Calculated values of the lattice parameter a, Young's modulus, heat capacity at 300 K and Poisson's ratio for 13 crystals of the CsCl type are summarized below. The calculations used PET-OMAD-S as implemented in UPET.

| crystal | a (Å) | Young's modulus (GPa) | isobaric heat capacity at 300 K (J/(K·mol of atoms)) | Poisson's ratio |
|---|---|---|---|---|
| CsBr | 4.24 | 22.76 | 27.4 | 0.25 |
| MgHg | 3.44 | 41.13 | 25.3 | 0.37 |
| LiTl | 3.42 | 41.80 | 24.7 | 0.28 |
| ScAg | 3.38 | 85.75 | 24.6 | 0.33 |
| InRh | 3.19 | 89.49 | 24.6 | 0.41 |
| InPd | 3.25 | 97.89 | 25.4 | 0.37 |
| ScPd | 3.27 | 98.80 | 24.6 | 0.35 |
| AlNi | 2.86 | 163.11 | 23.0 | 0.33 |
| GaRh | 2.99 | 168.40 | 24.4 | 0.35 |
| ZrOs | 3.25 | 243.79 | 23.9 | 0.30 |
| HfOs | 3.22 | 278.23 | 24.2 | 0.29 |
| AlIr | 2.99 | 292.29 | 22.7 | 0.29 |
| TiOs | 3.06 | 305.79 | 23.2 | 0.28 |

Within this table, the heat capacity at 300 K and the Poisson's ratio show no clear relation. The highest Poisson's ratio in the table belongs to InRh (0.41), and the lowest to CsBr (0.25). The 3 crystals that contain osmium have a mean Poisson's ratio of 0.29, the others one of 0.33.